## Calculated values of work function and surface energy for films with (110) faces

The following table reports calculated work function and surface energy for 7 films with (110) faces, obtained with PBE in Quantum ESPRESSO.

\begin{tabular}{lrrrr}
\hline
crystal & crystal structure & film & work function (eV) & surface energy (J/m²) \\
\hline
LiAl(110) & Fd-3m & 6.7 Å & 4.06 & 0.741 \\
Al5Ni2Cu3(110) & P4/mmm & 8.3 Å & 4.61 & 1.166 \\
Al2Ru(110) & I4/mmm & 4.5 Å & 4.50 & 1.747 \\
Ta2NbRu3(110) & P4/mmm & 4.3 Å & 4.34 & 2.279 \\
Al4W(110) & I4/m & 4.6 Å & 3.93 & 1.623 \\
TaNbW3(110) & I4mm & 4.6 Å & 4.54 & 2.907 \\
Ti2Cd(110) & I4/mmm & 6.1 Å & 3.76 & 1.635 \\
\hline
\end{tabular}

Within this set, the work function and the surface energy show no clear relation to each other. The work function ranges from 3.76 eV for Ti2Cd(110) to 4.61 eV for Al5Ni2Cu3(110).